The table lists the volume per atom, Young's modulus and minimum direct gap of 12 crystals that contain platinum, calculated with PBEsol in VASP. These results do not establish that every listed crystal can be synthesized. Some are known only from calculations.

```
crystal                volume per atom (Å³)  Young's modulus (GPa)  minimum direct gap (eV)
Li2PtO2 (Immm)                       10.399                    123                     1.88
PtSnO4 (P2/m)                        11.471                    233                     0.87
HgPt3O6 (Cmmm)                       11.870                    189                     0.23
Na2PtH4 (I4/mmm)                     12.784                     34                     2.07
Ti4PdPt3Si4 (P-43m)                  16.538                    188                     0.88
Ti4PdPt3Ge4 (P-43m)                  17.204                    165                     0.87
NbGaPt (half-Heusler)                17.939                    191                     0.49
ZrPtSi (half-Heusler)                18.653                    179                     1.87
Hf2NiPtSn2 (R3m)                     19.644                    194                     1.11
TaInPt (half-Heusler)                19.779                    187                     1.01
CsRbPt3S4 (Fmm2)                     25.670                     25                     1.56
K2Pt (antifluorite)                  34.959                     20                     1.45
```

- At 233 GPa, the Young's modulus of PtSnO4 is the highest in the table. The lowest is that of K2Pt, at 20 GPa.
- Crystals with a higher Young's modulus mostly have a smaller minimum direct gap.
- The tendency does not hold for Hf2NiPtSn2 and Ti4PdPt3Ge4. Although the Young's modulus of Hf2NiPtSn2, 194 GPa, is higher than that of Ti4PdPt3Ge4, 165 GPa, its minimum direct gap of 1.11 eV is larger than the 0.87 eV of Ti4PdPt3Ge4.
- HgPt3O6 and TaInPt have nearly the same Young's modulus, 189 GPa and 187 GPa, but clearly different minimum direct gaps, 0.23 eV and 1.01 eV.